Table of lattice parameter c, volume per atom and minimum optical phonon frequency for crystals of space group P6_3/mmc

The values of lattice parameter c, volume per atom and minimum optical phonon frequency shown here for 9 crystals of space group P6_3/mmc come from r2SCAN+D3(BJ) calculations carried out in VASP.

| crystal | c (Å) | volume per atom (Å³) | min. optical phonon at Γ (cm⁻¹) |
|---|---|---|---|
| InTe | 17.91 | 36.1 | 15 |
| InSe | 16.95 | 29.7 | 18 |
| InS | 16.32 | 26.5 | 22 |
| WSe2 | 13.07 | 20.5 | 23 |
| MoSe2 | 13.00 | 20.5 | 26 |
| TaS2 | 12.28 | 19.6 | 20 |
| WS2 | 12.39 | 18.0 | 26 |
| MoS2 | 12.32 | 17.9 | 33 |
| VS2 | 12.04 | 17.4 | 23 |

MoS2 has the highest minimum optical phonon frequency in the table, at 33 cm⁻¹, while InTe has the lowest minimum optical phonon frequency, at 15 cm⁻¹. Broadly speaking, crystals whose minimum optical phonon frequency is higher mostly have a smaller volume per atom.

Comparing MoSe2 and VS2 shows an exception. The minimum optical phonon frequency is higher for MoSe2 (26 cm⁻¹) than for VS2 (23 cm⁻¹). The volume per atom, however, is larger for MoSe2 (20.5 Å³) than for VS2 (17.4 Å³). The minimum optical phonon frequency decreases step by step along InS 22 cm⁻¹, InSe 18 cm⁻¹, InTe 15 cm⁻¹, in which one element is replaced by the one below it in the same group.